Below you'll find the lattice parameter c, formation energy and volume per atom of 9 crystals of space group Amm2 that contain arsenic. Everything was calculated in CP2K at the PBE+D3(BJ) level. Just to be clear, the mean atomic mass comes from the formula, not from the calculations.

```
crystal       mean atomic mass (u)   c (Å)  formation energy (eV/atom)  volume per atom (Å³)
B4Sb3As                         60  10.282                       0.343                 16.97
Li4SiSnAs4                      47  10.260                      -0.096                 19.98
Al4AsP3                         34  11.012                      -0.559                 20.90
Al4Sb3As                        69  12.090                      -0.160                 27.62
Ga4Sb3As                        90  12.098                      -0.149                 27.66
SrCa3Zn2As4                     64  15.417                      -0.768                 28.25
Al2In2Sb3As                     90  12.497                      -0.100                 30.44
AlGaIn2Sb3As                    96  12.535                      -0.088                 30.59
In4Sb3As                       112  12.925                      -0.078                 33.74
```

The range of lattice parameter c runs from 10.260 Å for Li4SiSnAs4 up to 15.417 Å for SrCa3Zn2As4. Roughly speaking, crystals with a larger lattice parameter c tend to have a larger volume per atom too. SrCa3Zn2As4 and AlGaIn2Sb3As don't follow the trend. The lattice parameter c of SrCa3Zn2As4 is 15.417 Å, that of AlGaIn2Sb3As 12.535 Å, yet SrCa3Zn2As4 has the smaller volume per atom: 28.25 Å³ against 30.59 Å³. Look at B4Sb3As 10.282 Å, Al4Sb3As 12.090 Å, Ga4Sb3As 12.098 Å, In4Sb3As 12.925 Å. Only one element changes, going down the group, and lattice parameter c goes up steadily.